The table lists band gap and mean nearest-neighbour distance for 15 films that contain selenium, calculated with PBEsol in GPAW.

| crystal | crystal structure | film | band gap (eV) | mean nearest-neighbour distance (Å) |
|---|---|---|---|---|
| BaSe(001) | rock salt | 16.4 Å | 1.73 | 3.24 |
| Pb3Te2Se(110) | I4/mmm | 9.5 Å | 0.61 | 3.04 |
| Pb2SeS(11-20) | R-3m | 8.5 Å | 1.12 | 2.76 |
| GeSnTeSe(010) | Cm | 8.4 Å | 0.48 | 2.70 |
| CdSe(110) | – | 8 Å, Se at the surface | 0.00 | 2.65 |
| Ga2TeSe(11-20) | R-3m | 4.0 Å | 0.00 | 2.60 |
| ZnHg2Te2Se(100) | Imm2 | 4.4 Å | 1.29 | 2.57 |
| Cd2HgSe2S(100) | Imm2 | 8.5 Å | 1.09 | 2.54 |
| Ga2Cu2Te3Se(110) | – | 8 Å, Se at the surface | 0.93 | 2.46 |
| PdPtSe4(010) | P2_1/c | 5.9 Å | 0.97 | 2.38 |
| ZnCdSeS(11-20) | P3m1 | 6.0 Å | 2.06 | 2.37 |
| RbBSe3(001) | P2_1/c | 11.9 Å | 1.56 | 2.31 |
| Zn2SeS(100) | Pmn2_1 | 7.8 Å | 2.42 | 2.30 |
| ZrHfSe2O2(001) | – | 7 Å, Se at the surface | 0.00 | 2.18 |
| Nb2SeCO2(100) | P2_1 | 16.3 Å | 0.63 | 2.03 |

The table gives no clear connection between band gap and mean nearest-neighbour distance. At the top of the mean nearest-neighbour distance range is BaSe(001) with 3.24 Å. At the bottom is Nb2SeCO2(100) with 2.03 Å.